Crystals that contain titanium: Fermi velocity and density

For each of 10 crystals that contain titanium, the table shows the Fermi velocity and density. These figures were computed with LDA, using VASP.

| crystal | mean Fermi velocity (×10⁵ m/s) | density (g/cm³) |
|---|---|---|
| TiH2 (fluorite) | 1.960 | 4.039 |
| TiSeS (R3m) | 2.041 | 4.669 |
| ZrTiGe (R3m) | 2.199 | 6.107 |
| TiAs (NiAs type) | 3.024 | 6.086 |
| TiNbN2 (P3m1) | 3.071 | 5.787 |
| TiVGe2 (P-6m2) | 3.955 | 7.003 |
| TiTaSi2 (R-3m) | 4.041 | 7.423 |
| TiCu2 (P6/mmm) | 4.123 | 7.833 |
| TiGa (P4/mmm) | 4.249 | 6.678 |
| TiNbCN (R3m) | 6.509 | 6.899 |

Where the density is higher, the Fermi velocity is mostly higher too. Compare ZrTiGe with TiNbN2. With 6.107 g/cm³ against 5.787 g/cm³, ZrTiGe has the higher density. Its Fermi velocity, however, is lower, at 2.199 ×10⁵ m/s against 3.071 ×10⁵ m/s. The tendency also fails for TiVGe2 and TiGa. With 7.003 g/cm³ against 6.678 g/cm³, TiVGe2 has the higher density, but its Fermi velocity is lower: 3.955 ×10⁵ m/s compared with 4.249 ×10⁵ m/s for TiGa. Compare TiVGe2 and TiNbCN. Their densities nearly match at 7.003 g/cm³ and 6.899 g/cm³, while their Fermi velocities are 3.955 ×10⁵ m/s and 6.509 ×10⁵ m/s.